For this sheet I ran PBEsol calculations in the unnamed plane-wave code on 18 point defects in crystals that contain indium. The table gives the resulting maximum gap near the Fermi level and change in volume per atom.

| crystal | crystal structure | defect | max. gap near the Fermi level (eV) | change in volume (%) |
|---|---|---|---|---|
| Ga3InP4 | Amm2 | Zn-doped, cell of 32 atoms | 1.075 | -1.90 |
| Al5In3N8 | Pm | Ge-doped, cell of 32 atoms | 1.407 | -1.36 |
| InGaZnO4 | R3m | Mn-doped, cell of 49 atoms | 1.285 | -1.17 |
| ScIn3S6 | R3 | Ga-doped, cell of 40 atoms | 1.413 | -1.12 |
| In2CdO4 | spinel | 6.25% Mg | 1.016 | -0.84 |
| Y2ScInN4 | C2/m | Mg-doped, cell of 32 atoms | 0.865 | -0.66 |
| GaIn3AsP3 | Cm | Cd-doped, cell of 32 atoms | 0.365 | -0.28 |
| Sc3AlInN5 | Cm | O-doped, cell of 30 atoms | 0.966 | -0.18 |
| AlGa4InAs6 | Cm | Si-doped, cell of 36 atoms | 0.413 | -0.13 |
| Al3Ga2InAs3P3 | Cm | S-doped, cell of 36 atoms | 1.063 | 0.21 |
| AlGaInP3 | C2 | Ge-doped, cell of 36 atoms | 1.032 | 0.35 |
| Al3In5As4P4 | Cm | Sn-doped, cell of 32 atoms | 0.516 | 0.42 |
| AlGa3InBP6 | P1 | As-doped, cell of 48 atoms | 1.048 | 0.46 |
| AlIn3N4 | Pm | Zn-doped, cell of 32 atoms | 0.369 | 0.82 |
| GaInO3 | R3c | 25% Zn | 1.545 | 1.27 |
| AlGaIn2O6 | P-6m2 | Pb-doped, cell of 40 atoms | 1.004 | 1.57 |
| InF3 | R-3c | 12.5% Sn | 3.571 | 2.25 |
| Sc2GaIn2N5 | Cm | S-doped, cell of 30 atoms | 1.466 | 5.17 |

I looked for a connection between the change in volume per atom and the maximum gap near the Fermi level but see none that is clear. Of the crystals in the table, 4 contain arsenic. Their mean maximum gap near the Fermi level is 0.589 eV, against 1.290 eV for the remaining ones. Among these crystals, the maximum gap near the Fermi level of InF3 with 12.5% Sn is largest, at 3.571 eV, while that of Cd-doped GaIn3AsP3 is smallest, at 0.365 eV.